## Results for crystals of space group R-3m: elastic constant C13, elastic constant C12, refractive index and Young's modulus

I ran PBEsol calculations in Quantum ESPRESSO for 15 crystals of space group R-3m, and the table gives their elastic constant C13, elastic constant C12, refractive index and Young's modulus.

```
crystal    C13 (GPa)  C12 (GPa)  long-wavelength refractive index  Young's modulus (GPa)
KN3               17         11                               1.5                  12.26
SrHgO2            51         34                               2.0                  42.14
LiHF2             30         21                               1.4                  52.94
MgCN2             60         45                               1.9                  70.95
NaInS2            26         37                               2.5                  77.18
NaYS2             25         29                               2.3                  78.39
AlAuS2            56         39                               2.9                  81.77
ZnCN2             87         71                               2.2                  89.33
Ca2NCl            31         38                               2.2                 103.65
LiRhO2            76        122                               2.7                 135.11
AlCuO2            96         78                               2.4                 216.78
MgZnO2            99        111                               2.0                 218.16
ZnSiN2           103        134                               2.6                 326.02
InAlN2            93        133                               2.7                 334.25
ScAl2InN4         93        130                               2.8                 363.70
```

The refractive index and the Young's modulus tend to move together in this set: crystals with a higher refractive index usually have a higher Young's modulus. Against this trend, NaInS2 has a Young's modulus of 77.18 GPa, which is lower than the 218.16 GPa of MgZnO2, although its refractive index of 2.5 is higher than the 2.0 of MgZnO2. The mean refractive index is 2.7 for the 4 crystals that contain aluminium and 2.1 for all other crystals in the table. Of the crystals in the table, AlAuS2 has the highest refractive index, at 2.9, and LiHF2 has the lowest refractive index, at 1.4.